### Crystals of space group R-3m: Debye temperature and mean nearest-neighbour distance

These are my EAM results from LAMMPS for 13 crystals of space group R-3m, listing the Debye temperature and mean nearest-neighbour distance of each.

```
crystal   elastic Debye temperature (K)  mean nearest-neighbour distance (Å)
Pt                                169.4                                 2.77
Zr2FeAu3                          231.9                                 2.82
Cu2AgPt                           255.3                                 2.64
Al5Ag2                            310.8                                 2.86
Fe4Co3                            318.7                                 2.52
FePd                              323.1                                 2.65
Ni4Pt                             345.0                                 2.49
Co3Pd                             361.5                                 2.52
NiCu4                             366.5                                 2.54
CoCu                              387.3                                 2.52
Fe5Co4Ni                          407.9                                 2.45
Fe6CoPt                           420.8                                 2.45
CoNi2Cu                           430.1                                 2.50
```

- In general, the mean nearest-neighbour distance goes down as the Debye temperature goes up. Where the Debye temperature is higher, the mean nearest-neighbour distance tends to be smaller.
- I'd point to CoCu and Ni4Pt as one exception. The Debye temperature is 387.3 K for CoCu and 345.0 K for Ni4Pt, while the mean nearest-neighbour distance is 2.52 Å for CoCu and 2.49 Å for Ni4Pt, so the mean nearest-neighbour distance of CoCu is larger despite its higher Debye temperature.
- I also see this with Al5Ag2 compared to Pt. The Debye temperature of Al5Ag2 is higher, 310.8 K against 169.4 K, while its mean nearest-neighbour distance is larger, 2.86 Å against 2.77 Å.
- The mean Debye temperature is 387.7 K among the 6 crystals that contain cobalt, against 286.0 K among those that don't.